# Crystals that contain lead: density and mean nearest-neighbour distance

8 crystals that contain lead. Columns: density and mean nearest-neighbour distance. Values calculated with PET-MAD-S 1.6, run in UPET 0.3.1. The mean atomic mass column comes from the formula, not from the calculations.

| crystal | mean atomic mass (u) | density (g/cm³) | mean nearest-neighbour distance (Å) |
|---|---|---|---|
| SrSnPb2 (P4/mmm) | 155.2 | 8.40 | 3.51 |
| AgPb3 (Cu3Au type) | 182.4 | 10.82 | 3.41 |
| Cs2Pb2I3Cl3 (P-4m2) | 116.7 | 4.39 | 3.19 |
| Zn3PbTe2Se2 (R3m) | 102.1 | 5.61 | 2.59 |
| SiGePb4C2 (Pm) | 119.2 | 7.97 | 2.42 |
| HfPbO3 (P4mm) | 86.7 | 10.08 | 2.14 |
| MgWPb2O6 (Fm-3m) | 71.9 | 9.43 | 2.11 |
| BaTi2PbO6 (Amm2) | 53.6 | 6.96 | 2.02 |

Where the mean nearest-neighbour distance is larger, the mean atomic mass is mostly higher too. Counterexample: mean nearest-neighbour distance of SrSnPb2 is larger than that of AgPb3 (3.51 Å, 3.41 Å), yet the mean atomic mass of SrSnPb2 is lower (155.2 u, 182.4 u). Of all entries, SrSnPb2 has the largest mean nearest-neighbour distance and BaTi2PbO6 the smallest (3.51 Å and 2.02 Å). The results do not establish that all these crystals can be prepared. Several may exist only on paper.